## Crystals that contain tellurium: calculated elastic constant C13, Young's modulus and minimum direct gap

This table reports calculated elastic constant C13, Young's modulus and minimum direct gap for 11 crystals that contain tellurium. The calculations used r2SCAN in the unnamed code.

```json
[
  {"crystal": "Na2Te", "structure": "P6_3/mmc", "C13 (GPa)": 11.01, "Young's modulus (GPa)": 22, "minimum direct gap (eV)": 1.713},
  {"crystal": "Pb3Te2S", "structure": "P-3m1", "C13 (GPa)": 35.11, "Young's modulus (GPa)": 68, "minimum direct gap (eV)": 0.976},
  {"crystal": "ZnBe3Te2S2", "structure": "R3m", "C13 (GPa)": 32.43, "Young's modulus (GPa)": 109, "minimum direct gap (eV)": 2.137},
  {"crystal": "GeTe", "structure": "R3m", "C13 (GPa)": 17.37, "Young's modulus (GPa)": 57, "minimum direct gap (eV)": 0.860},
  {"crystal": "GePb4Te5", "structure": "R-3m", "C13 (GPa)": 32.53, "Young's modulus (GPa)": 71, "minimum direct gap (eV)": 0.889},
  {"crystal": "Al3CuP2Te2", "structure": "P-4m2", "C13 (GPa)": 54.83, "Young's modulus (GPa)": 93, "minimum direct gap (eV)": 0.867},
  {"crystal": "CdTe", "structure": "wurtzite", "C13 (GPa)": 26.70, "Young's modulus (GPa)": 37, "minimum direct gap (eV)": 1.213},
  {"crystal": "MgTe", "structure": "R3m", "C13 (GPa)": 25.04, "Young's modulus (GPa)": 36, "minimum direct gap (eV)": 3.141},
  {"crystal": "ZnBeTeSe", "structure": "P3m1", "C13 (GPa)": 28.71, "Young's modulus (GPa)": 89, "minimum direct gap (eV)": 1.843},
  {"crystal": "Mg2TeSe", "structure": "R3m", "C13 (GPa)": 27.50, "Young's modulus (GPa)": 41, "minimum direct gap (eV)": 2.384},
  {"crystal": "GaInAg2Te4", "structure": "I-4", "C13 (GPa)": 37.62, "Young's modulus (GPa)": 42, "minimum direct gap (eV)": 0.659}
]
```

Among the entries, the highest Young's modulus belongs to ZnBe3Te2S2, at 109 GPa, and the lowest to Na2Te, at 22 GPa. In most cases, the elastic constant C13 is higher where the Young's modulus is higher. Comparing ZnBeTeSe with GaInAg2Te4 gives a counterexample. The Young's modulus of ZnBeTeSe (89 GPa) exceeds that of GaInAg2Te4 (42 GPa), while the elastic constant C13 of ZnBeTeSe (28.71 GPa) is lower than that of GaInAg2Te4 (37.62 GPa). Likewise, ZnBe3Te2S2 has a higher Young's modulus than Pb3Te2S (109 GPa and 68 GPa, respectively), while the elastic constant C13 of ZnBe3Te2S2 (32.43 GPa) is lower than that of Pb3Te2S (35.11 GPa).